# Calculated effective hole mass and effective electron mass for crystals of three elements

Calculated effective hole mass and effective electron mass for 14 crystals of three elements are tabulated here. Method: WC, program: GPAW. Geometries come from an earlier relaxation with PBEsol. Only the mean atomic mass is not computed here. It is derived from the formula.

```
crystal  structure  hole mass (mₑ)  mean atomic mass (u)  electron mass (mₑ)
LiNO3         R-3c            3.55                  13.8               3.744
Si3GeC4       P3m1            0.60                  25.6               0.352
MgCd2S3       P3m1            0.39                  57.6               0.158
AlGaO3          Cm            3.37                  28.9               0.314
NbBiO4    I4_1/amd            0.63                  61.0               0.483
Si7GeC8       P3m1            0.63                  22.8               0.360
ScGaO3    P6_3/mmc            0.62                  32.5               0.270
AlGa5N6         Cm            0.47                  38.3               0.198
GaInS2      Pmn2_1            0.48                  62.2               0.293
ZrGeO4      Pmn2_1            1.78                  38.0               0.390
Mg2HgS3       P3m1            0.35                  57.6               0.146
LuAl3O6         R3            2.36                  35.2               0.389
Be2HgS3       P3m1            0.52                  52.5               0.222
Si7SnC8       P3m1            0.61                  25.7               0.386
```

- In most cases a larger effective electron mass comes with a larger effective hole mass.
- NbBiO4 and AlGaO3 run against this: NbBiO4 has the larger effective electron mass (0.483 mₑ against 0.314 mₑ), yet its effective hole mass is smaller, 0.63 mₑ against 3.37 mₑ.
- ScGaO3 and Si3GeC4 give one more exception. Although the effective electron mass of Si3GeC4 is larger (0.352 mₑ compared with 0.270 mₑ), the effective hole mass of Si3GeC4 is smaller: 0.60 mₑ compared with 0.62 mₑ for ScGaO3.
- LiNO3 has the largest effective electron mass (3.744 mₑ), Mg2HgS3 the smallest (0.146 mₑ).